We computed formation energy, Young's modulus, transverse speed of sound and Poisson's ratio with MACE-MPA-0 in MACE for 20 crystals that contain arsenic, and the table gives the results. These calculations say nothing about whether every crystal here can actually be made. Some are known only on paper.

```
crystal         structure  formation energy (eV/atom)  Young's modulus (GPa)  transverse speed of sound (km/s)  Poisson's ratio
B3AsPN                 Cm                      −0.076                 248.65                             4.932            0.288
Nb6As5P             P-62m                      −0.727                 261.36                             3.692            0.235
Nb2AsP               Pmm2                      −0.801                 250.71                             3.653            0.282
Lu2TaAsO8              Cm                      −2.853                 201.34                             3.059            0.284
GaIn5AsN5              Cm                       0.030                 104.34                             2.480            0.327
Al2In3As3P2           R3m                      −0.325                  70.51                             2.459            0.322
Ga4BSb2As3            R3m                      −0.097                  79.79                             2.417            0.288
PdPtAs4               P-1                      −0.313                 116.38                             2.339            0.305
BaSrCd2As4O14          P1                      −1.830                  68.81                             2.323            0.301
Ta2Nb3As5            C2/m                      −0.292                 130.85                             2.321            0.339
GaIn3As2N2           P3m1                       0.012                  82.52                             2.303            0.317
Ga4InAs5              R3m                      −0.311                  69.92                             2.292            0.297
AlGaInSb2As            Cm                      −0.203                  63.12                             2.225            0.290
Ga2In4Sb2AsP3          Cm                      −0.201                  63.73                             2.207            0.306
Ga3BAs3N               Cm                      −0.064                  63.30                             2.162            0.318
InBAsP         I2_12_12_1                       0.071                  61.42                             2.147            0.348
AlIn3Sb3As            R3m                      −0.160                  50.36                             1.929            0.316
MgSiAs2              P3m1                      −0.160                  33.35                             1.910            0.374
Ge3Sn3As8            R-3m                       0.143                  29.62                             1.385            0.407
KHgAs3O6               R3                      −1.265                  12.03                             1.017            0.408
```

At one end of the Poisson's ratio range we find KHgAs3O6 with 0.408, and at the other end Nb6As5P with 0.235. If you compare crystals two at a time, the one with the higher transverse speed of sound mostly has the lower Poisson's ratio. The tendency does not hold for GaIn5AsN5 and AlGaInSb2As. The transverse speed of sound is 2.480 km/s for GaIn5AsN5 and 2.225 km/s for AlGaInSb2As, while the Poisson's ratio is 0.327 and 0.290 respectively, so the Poisson's ratio of GaIn5AsN5 is higher. The same thing happens with Al2In3As3P2 and Ga4InAs5. Here Al2In3As3P2 has the higher transverse speed of sound, 2.459 km/s against 2.292 km/s, yet its Poisson's ratio is higher: 0.322 for Al2In3As3P2 and 0.297 for Ga4InAs5. The 3 crystals that contain niobium have a mean Poisson's ratio of 0.285, and the others one of 0.323.